The values of minimum direct gaps shown here for 7 crystals that contain tellurium were obtained from calculations with GLLB-SC, run in GPAW 26.7.0. Before these calculations, all structures were relaxed with r2SCAN. The mean atomic mass in the table comes from the formula of each crystal rather than from the calculations.

```
crystal	mean atomic mass (u)	minimum direct gap (eV)
Mg2TeSe (I-42d)	63.8	4.468
MgHgTeSe (R3m)	107.9	0.960
Bi2TeO6 (Cmce)	71.3	2.770
Mg2ZnHgTe3S (Pmm2)	91.2	1.442
ZnCd3Te4 (P3m1)	114.1	1.292
Cd2TeSe (Pmn2_1)	107.8	0.978
Pb3TeSe2 (Immm)	151.2	0.976
```

Among these crystals, Mg2TeSe has the largest minimum direct gap, 4.468 eV, and MgHgTeSe has the smallest, 0.960 eV. Crystals with a higher mean atomic mass tend to have a smaller minimum direct gap, though not in every case. The comparison of ZnCd3Te4 with MgHgTeSe runs against the tendency: the mean atomic mass of ZnCd3Te4 is higher (114.1 u against 107.9 u), whereas its minimum direct gap is larger (1.292 eV against 0.960 eV).